The defect formation energy, outward shift of the neighbours and maximum gap near the Fermi level of lithium vacancies

Here are 9 lithium vacancies with their defect formation energy, outward shift of the neighbours and maximum gap near the Fermi level. None of these numbers were measured. They come from PBEsol calculations run in the unnamed plane-wave code.

```
crystal      crystal structure                                       defect  defect formation energy (eV)  mean outward shift of neighbours (Å)  max. gap near the Fermi level (eV)
LiGdSe2                   R-3m                 Li vacancy, cell of 27 atoms                         2.989                                  0.06                                1.06
Li2S              antifluorite                 Li vacancy, cell of 47 atoms                         1.342                                  0.12                                3.28
Li2SnN2                  P-3m1                 Li vacancy, cell of 44 atoms                         2.349                                 -0.08                                2.07
Na3Li3CdBr8               C2/m   Li vacancy (site 2 of 2), cell of 29 atoms                         3.943                                  0.19                                3.29
LiH                  rock salt                 Li vacancy, cell of 53 atoms                         3.121                                  0.12                                2.84
Li5BrCl4                I4/mmm  Li vacancy (next to 6 Cl), cell of 49 atoms                         4.684                                  0.10                                5.98
Li2MnO3                   C2/m   Li vacancy (site 2 of 3), cell of 35 atoms                         4.133                                  0.04                                1.70
Li3Al2GaO6                C2/m   Li vacancy (site 1 of 2), cell of 47 atoms                         4.993                                  0.06                                5.20
LiAlO2                    R-3m                 Li vacancy, cell of 63 atoms                         5.004                                  0.05                                6.39
```

The Li vacancy in LiAlO2 has the largest maximum gap near the Fermi level in the table, at 6.39 eV. The Li vacancy in LiGdSe2 has the smallest, at 1.06 eV. There is a clear trend. A higher defect formation energy tends to come with a larger maximum gap near the Fermi level. A few crystals may break it. The Li vacancy in Li2MnO3 and the Li vacancy in Li2S go against the trend. The defect formation energy is 4.133 eV for the Li vacancy in Li2MnO3 and 1.342 eV for the Li vacancy in Li2S. But the maximum gap near the Fermi level is 1.70 eV for the Li vacancy in Li2MnO3 and 3.28 eV for the Li vacancy in Li2S, so it is smaller for the Li vacancy in Li2MnO3. Each defect is neutral. Its energy is given for atoms exchanged with the pure elements.